### Density of states near the Fermi level and work function of films that contain silicon

Each of the 7 films that contain silicon below appears with its density of states near the Fermi level and work function. The values come from calculations with BLYP in SIESTA 5.4.2. The structures we use had previously been relaxed with a different method, r2SCAN.

| crystal | crystal structure | film | DOS within 0.2 eV of the Fermi level (states/eV per atom) | work function (eV) |
|---|---|---|---|---|
| BaSi(100) | Cmcm | 12.3 Å | 0.6 | 1.395 |
| VMo4Si2Ge(101) | I4/mcm | 8.6 Å | 0.8 | 3.716 |
| TiTaSi2(11-20) | R-3m | 3.6 Å | 0.7 | 3.853 |
| Pd2SiGe(010) | Pmc2_1 | 12.3 Å | 0.4 | 3.904 |
| NiSi(001) | P2_13 | 6.7 Å | 0.4 | 4.122 |
| CoNi3Si4(110) | Pmc2_1 | 8.5 Å | 0.4 | 4.126 |
| Si6GeC(11-20) | R3m | 7.4 Å | 0.2 | 4.458 |

BaSi(100) has the smallest work function of the set and Si6GeC(11-20) the largest, with 1.395 eV and 4.458 eV. A larger work function usually goes with a lower density of states near the Fermi level, although the trend is not strict.

VMo4Si2Ge(101) and BaSi(100) run against this trend: VMo4Si2Ge(101) has the larger work function (3.716 eV against 1.395 eV), yet its density of states near the Fermi level is higher, 0.8 states/eV per atom against 0.6 states/eV per atom. TiTaSi2(11-20) and Pd2SiGe(010) have nearly the same work function, 3.853 eV and 3.904 eV, but their density of states near the Fermi level differs clearly: 0.7 states/eV per atom against 0.4 states/eV per atom.